We start with 9 crystals that contain bromine. Their density, mean nearest-neighbour distance and minimum direct gap were calculated with PBE+SOC in SIESTA, and the table shows the results.

| crystal | structure | density (g/cm³) | mean nearest-neighbour distance (Å) | minimum direct gap (eV) |
|---|---|---|---|---|
| NaBrF2 | R-3m | 2.997 | 2.068 | 2.73 |
| NaBr | rock salt | 3.114 | 3.016 | 4.05 |
| Rb3BrCl2 | P-6m2 | 2.904 | 3.374 | 4.18 |
| K3BrCl2 | P-6m2 | 2.186 | 3.224 | 4.27 |
| In3BrCl2 | P-6m2 | 3.952 | 3.252 | 1.39 |
| Tl3BrCl2 | P-6m2 | 5.941 | 3.279 | 2.08 |
| CsPbBr3 | cubic perovskite | 4.443 | 3.252 | 0.63 |
| Ag3BrCl2 | P-6m2 | 5.597 | 2.841 | 0.85 |
| LiBr | NiAs type | 3.405 | 2.767 | 4.77 |

- LiBr stands out with the largest minimum direct gap in the table (4.77 eV), while the smallest minimum direct gap belongs to CsPbBr3 (0.63 eV).
- Crystals with a larger minimum direct gap tend to have a lower density, although the trend is not strict.
- Look at Tl3BrCl2 and CsPbBr3 to see that the rule is not strict: Tl3BrCl2 has a larger minimum direct gap (2.08 eV against 0.63 eV), but a higher density (5.941 g/cm³ against 4.443 g/cm³).